# Crystals of space group C2/m: density and density of states near the Fermi level

The table lists the density and density of states near the Fermi level of 14 crystals of space group C2/m, calculated with PBEsol in VASP.

| crystal | density (g/cm³) | DOS within 0.2 eV of the Fermi level (states/eV per atom) |
|---|---|---|
| Na4AuBiS4 | 4.3 | 0.4 |
| V2SeS | 6.3 | 1.0 |
| ZrTiCo4Si4 | 6.3 | 0.5 |
| Zr2Ti3N5 | 6.3 | 0.4 |
| GaIn | 6.9 | 0.4 |
| Zn2Ni3Sn2 | 8.1 | 0.5 |
| TiTaV2C4 | 8.2 | 0.4 |
| Hg3SnTe2Se2 | 9.1 | 0.2 |
| Ta2Nb3C5 | 10.6 | 0.3 |
| TaFeSi2Pb2 | 10.7 | 0.6 |
| Bi | 10.7 | 0.5 |
| ZrMnAu | 11.1 | 0.8 |
| ZrTaN2 | 11.3 | 0.3 |
| FeAu3 | 17.0 | 0.7 |

Across these crystals, the density does not follow the density of states near the Fermi level in any clear way. The density ranges from 4.3 g/cm³ for Na4AuBiS4 to 17.0 g/cm³ for FeAu3.